The Fermi velocity, basal-plane Drude plasma energy, product of resistivity and mean free path and density of states near the Fermi level of some crystals of two elements

Below are 8 crystals of two elements. Their Fermi velocity, basal-plane Drude plasma energy, product of resistivity and mean free path and density of states near the Fermi level come from calculations with LDA in FLEUR MaX-R8.1. The relaxation of the structures was done beforehand, with r2SCAN.

```json
[
  {"crystal": "IrW", "structure": "P4/mmm", "mean Fermi velocity (×10⁵ m/s)": 7.88, "basal-plane Drude plasma energy (eV)": 7.596, "resistivity × mean free path (×10⁻¹⁶ Ω m²)": 7.96, "DOS within 0.2 eV of the Fermi level (states/eV per atom)": 0.45},
  {"crystal": "RhW", "structure": "P4/mmm", "mean Fermi velocity (×10⁵ m/s)": 7.52, "basal-plane Drude plasma energy (eV)": 7.402, "resistivity × mean free path (×10⁻¹⁶ Ω m²)": 7.65, "DOS within 0.2 eV of the Fermi level (states/eV per atom)": 0.48},
  {"crystal": "AgPd", "structure": "R-3m", "mean Fermi velocity (×10⁵ m/s)": 6.43, "basal-plane Drude plasma energy (eV)": 6.548, "resistivity × mean free path (×10⁻¹⁶ Ω m²)": 9.08, "DOS within 0.2 eV of the Fermi level (states/eV per atom)": 0.49},
  {"crystal": "TaPt", "structure": "P4/mmm", "mean Fermi velocity (×10⁵ m/s)": 6.19, "basal-plane Drude plasma energy (eV)": 6.669, "resistivity × mean free path (×10⁻¹⁶ Ω m²)": 8.43, "DOS within 0.2 eV of the Fermi level (states/eV per atom)": 0.57},
  {"crystal": "TaAu", "structure": "P4/mmm", "mean Fermi velocity (×10⁵ m/s)": 5.99, "basal-plane Drude plasma energy (eV)": 7.516, "resistivity × mean free path (×10⁻¹⁶ Ω m²)": 7.49, "DOS within 0.2 eV of the Fermi level (states/eV per atom)": 0.72},
  {"crystal": "AuPd", "structure": "R-3m", "mean Fermi velocity (×10⁵ m/s)": 4.71, "basal-plane Drude plasma energy (eV)": 6.070, "resistivity × mean free path (×10⁻¹⁶ Ω m²)": 9.13, "DOS within 0.2 eV of the Fermi level (states/eV per atom)": 0.72},
  {"crystal": "RhIr", "structure": "R-3m", "mean Fermi velocity (×10⁵ m/s)": 6.07, "basal-plane Drude plasma energy (eV)": 9.867, "resistivity × mean free path (×10⁻¹⁶ Ω m²)": 3.63, "DOS within 0.2 eV of the Fermi level (states/eV per atom)": 1.15},
  {"crystal": "PtIr", "structure": "R-3m", "mean Fermi velocity (×10⁵ m/s)": 4.79, "basal-plane Drude plasma energy (eV)": 8.213, "resistivity × mean free path (×10⁻¹⁶ Ω m²)": 4.22, "DOS within 0.2 eV of the Fermi level (states/eV per atom)": 1.34}
]
```

Of all the crystals, RhIr has the highest basal-plane Drude plasma energy (9.867 eV). AuPd has the lowest basal-plane Drude plasma energy (6.070 eV). In most cases, a larger product of resistivity and mean free path goes with a lower basal-plane Drude plasma energy. There may be exceptions.

IrW does not fit the trend when compared with RhW. It has the larger product of resistivity and mean free path of the two (7.96 ×10⁻¹⁶ Ω m² and 7.65 ×10⁻¹⁶ Ω m²). However, its basal-plane Drude plasma energy is higher (7.596 eV and 7.402 eV). The mean basal-plane Drude plasma energy is 8.559 eV for the 3 crystals that contain iridium. It is 6.841 eV for the other crystals.